The following table holds calculated values. It gives the volume per atom, Drude plasma energy, density and density of states near the Fermi level for 7 crystals that contain tin. The calculations used PBEsol in the unnamed plane-wave code.

```
crystal,volume per atom (Å³),Drude plasma energy (eV),density (g/cm³),DOS within 0.2 eV of the Fermi level (states/eV per atom)
BaSn (Cmcm),38.104,1.809,5.58,0.39
YTiSn (P4/nmm),23.276,2.426,6.08,1.10
CaGe2Sn2 (P-3m1),25.425,4.248,5.52,0.28
InCuAuSn (P3m1),19.991,7.318,10.26,0.33
AuPd2Sn (P3m1),17.416,5.301,12.60,0.49
PdSn (NiAs type),19.741,7.318,9.47,0.46
AuSn2 (R-3m),24.685,7.371,9.74,0.44
```

The largest volume per atom belongs to BaSn. The smallest volume per atom belongs to AuPd2Sn. The table shows a tendency. The volume per atom mostly falls as the density grows. Compare BaSn with CaGe2Sn2. The density is higher for BaSn (5.58 g/cm³ against 5.52 g/cm³). The volume per atom is larger for BaSn (38.104 Å³ against 25.425 Å³). This runs against the tendency. To find the density, divide the mean atomic mass by the volume per atom. If the mass is in u and the volume in Å³, the factor 1.6605 converts the result to g/cm³. BaSn has a density of 5.58 g/cm³, close to the 5.52 g/cm³ of CaGe2Sn2. Its volume per atom of 38.104 Å³ is clearly apart from the 25.425 Å³ of CaGe2Sn2.